Calculated bulk modulus and shear modulus of crystals of space group Immm

The values in the table come from MACE-MPA-0 calculations in MACE and give the bulk modulus and shear modulus of 13 crystals of space group Immm.

| crystal | bulk modulus (GPa) | shear modulus (GPa) |
|---|---|---|
| TaNb2C3 | 351 | 193.4 |
| HfSi2GeO8 | 237 | 140.3 |
| CoWMo2Si8 | 226 | 127.3 |
| Mn2Ru3 | 201 | 120.6 |
| Mg2NiO3 | 157 | 101.7 |
| MnFeNi5Pt | 202 | 98.0 |
| Mg4CoO5 | 148 | 88.0 |
| Ti2TaRuO8 | 208 | 85.8 |
| Co2NiCu2 | 160 | 72.3 |
| Ca4CdO5 | 106 | 66.2 |
| Zn4CoO5 | 169 | 60.2 |
| Li2PtO2 | 101 | 44.4 |
| NaLi5MnCl8 | 29 | 16.6 |

In most cases, a crystal with a higher shear modulus also has a higher bulk modulus. An exception is Mg2NiO3: its shear modulus of 101.7 GPa is higher than that of Ti2TaRuO8 (85.8 GPa), while its bulk modulus of 157 GPa is lower than that of Ti2TaRuO8 (208 GPa). Mg4CoO5 and Zn4CoO5 form a further exception: Mg4CoO5 has the higher shear modulus (88.0 GPa against 60.2 GPa), yet its bulk modulus of 148 GPa is lower than the 169 GPa of Zn4CoO5. TaNb2C3 has the highest shear modulus in the table, 193.4 GPa, and NaLi5MnCl8 has the lowest, 16.6 GPa.